Here are 15 films with (11-20) faces that contain oxygen. For each one the table gives the band gap and electron affinity. These are calculated values, from LDA runs in SIESTA. The structures were relaxed beforehand with PBE.

| crystal | crystal structure | film | band gap (eV) | electron affinity (eV) |
|---|---|---|---|---|
| MgO(11-20) | P6_3/mmc | 8.8 Å | 3.1 | 2.371 |
| KCaCO3F(11-20) | P-6m2 | 5.2 Å | 4.2 | 1.527 |
| Y2Al2SeO5(11-20) | – | 11 Å, Se at the surface | 2.6 | 4.507 |
| YAlO3(11-20) | – | 11 Å, O at the surface | 4.0 | 2.769 |
| LiNbO3(11-20) | R3c | 5.2 Å | 3.4 | 3.097 |
| LiBiO3(11-20) | R-3c | 5.5 Å | 0.2 | 6.896 |
| MgGaInO4(11-20) | R3m | 5.1 Å | 1.4 | 4.622 |
| LiTaO3(11-20) | R3c | 5.2 Å | 3.7 | 2.791 |
| ZnGeO3(11-20) | R-3 | 7.6 Å | 1.7 | 5.836 |
| Y2Al2SO5(11-20) | – | 11 Å, S at the surface | 3.0 | 4.352 |
| MgZnO2(11-20) | R-3m | 4.6 Å | 0.2 | 4.240 |
| InGaZnO4(11-20) | R3m | 5.0 Å | 1.1 | 5.099 |
| ZnSnO3(11-20) | R3c | 10.7 Å | 0.7 | 6.343 |
| Li2NbBiO6(11-20) | R-3 | 5.3 Å | 0.9 | 5.976 |
| Li2IrReO6(11-20) | R-3 | 5.1 Å | 0.3 | 4.937 |

Split the table in two. The 4 crystals that contain zinc have a mean band gap of 0.9 eV. The others have a mean of 2.4 eV. Compare the electron affinity with the band gap. In most cases the crystal whose electron affinity is larger has the smaller band gap. ZnGeO3(11-20) is an exception. Its electron affinity is larger than that of MgZnO2(11-20) (5.836 eV against 4.240 eV). Yet its band gap is larger: 1.7 eV against 0.2 eV.